Using PySCF 2.15.1 at the B3PW91 level, we calculated the band gaps of 12 crystals of three elements. The values are listed below. Each crystal structure was first relaxed with PBEsol, and the calculations were then performed on the relaxed structures. Unlike the other columns, the mean atomic mass was not calculated. It is fixed by the formula of each crystal.

```
crystal,band gap (eV),mean atomic mass (u)
KNbO3 (P4mm),3.146,36
LiInSe2 (P-4m2),2.430,70
Cu2ICl (P-4m2),2.170,72
Al3Sb2As (I-4m2),1.988,67
Al2SbAs (P-4m2),1.926,63
Zn2TeSe (P3m1),1.681,84
Pb4Te3S (Pm),1.243,155
Ga2SbAs (P-4m2),0.900,84
In4As3P (P-43m),0.823,89
Sn3PbTe4 (Pm-3m),0.000,134
AlInBi2 (P-4m2),0.000,140
In2SbAs (P-4m2),0.000,107
```

The mean atomic mass and the band gap broadly move in opposite directions. A crystal with a higher mean atomic mass will usually have a smaller band gap, though not always. The trend does not hold everywhere. Compare Pb4Te3S and In2SbAs, with a mean atomic mass of 155 u and 107 u respectively. Although Pb4Te3S has the higher mean atomic mass, its band gap of 1.243 eV is larger than the 0.000 eV found for In2SbAs. The series Al2SbAs 1.926 eV, Ga2SbAs 0.900 eV, In2SbAs 0.000 eV differs in one element only, taken successively down its group. Along it, the band gap falls each time.